Calculated values: minimum direct gaps of crystals that contain oxygen

Calculation setup: PBE, code GPAW 26.7.0. The table gives minimum direct gaps for 10 crystals that contain oxygen. Structures were not relaxed at this level but taken from a PBEsol relaxation. Unlike the other columns, mean atomic mass follows from the formula and was not calculated.

```
crystal,structure,minimum direct gap (eV),mean atomic mass (u)
TiSi3O8,C2,4.54,21.68
Si2SnO6,C222,3.34,30.10
MgSc2Al2CdO8,Pm,3.15,29.18
SnSiO4,C222_1,3.07,35.13
Zr2HfSnO8,P-4m2,2.64,50.64
Y2ScAlO6,P4/mmm,2.43,34.57
Ga3InO6,R3,2.32,42.00
TaSbO5,Pm,1.72,54.67
Ba2TiPbO6,Fm-3m,1.67,62.57
TaAlGe2O6,P4/mmm,1.28,44.92
```

Minimum direct gap ranges from 1.28 eV for TaAlGe2O6 to 4.54 eV for TiSi3O8. Crystals with a larger minimum direct gap tend to have a lower mean atomic mass, though not without exceptions.

The tendency breaks for Zr2HfSnO8 and Ga3InO6. Although the minimum direct gap of Zr2HfSnO8 (2.64 eV) is larger than that of Ga3InO6 (2.32 eV), the mean atomic mass of Zr2HfSnO8 (50.64 u) is higher than that of Ga3InO6 (42.00 u). The 3 crystals that contain silicon have a mean minimum direct gap of 3.65 eV, the rest a mean of 2.17 eV.